**Calculated Fermi velocity, density, formation energy and mean nearest-neighbour distance of crystals that contain nitrogen**

The Fermi velocity, density, formation energy and mean nearest-neighbour distance reported here for 10 crystals that contain nitrogen are calculated values. They were obtained with SIESTA, using PBEsol.

```
crystal  structure  mean Fermi velocity (×10⁵ m/s)  density (g/cm³)  formation energy (eV/atom)  mean nearest-neighbour distance (Å)
ZrTiN2        R-3m                           6.966              6.5                      -2.124                               2.1849
TiVCN       P4/mmm                           4.976              5.7                      -1.328                               2.0817
Ti2N          R-3m                           3.014              5.0                      -1.581                               2.0630
ZrCrN2       P-6m2                           1.756              7.1                      -1.141                               2.1105
TiNbN2        P3m1                           2.950              5.6                      -1.379                               1.9624
YHfN2         R-3m                           9.122              9.7                      -2.202                               2.2941
ZrNbCN         R3m                           6.755              7.6                      -1.357                               2.2376
B2SbN         P3m1                           4.247              5.5                       0.585                               1.7907
VN       rock salt                           4.515              6.3                      -1.412                               2.0446
VAlN2        P-4m2                           1.733              4.0                      -1.209                               1.9145
```

The densities and mean nearest-neighbour distances in the table are broadly correlated: crystals with a higher density mostly show a larger mean nearest-neighbour distance. An exception to this trend is TiNbN2: its density is higher than that of Ti2N (5.6 g/cm³ vs 5.0 g/cm³), yet its mean nearest-neighbour distance is smaller (1.9624 Å vs 2.0630 Å). With 9.7 g/cm³, YHfN2 has the highest density of all crystals in the table, whereas the density of VAlN2 is lowest, at 4.0 g/cm³.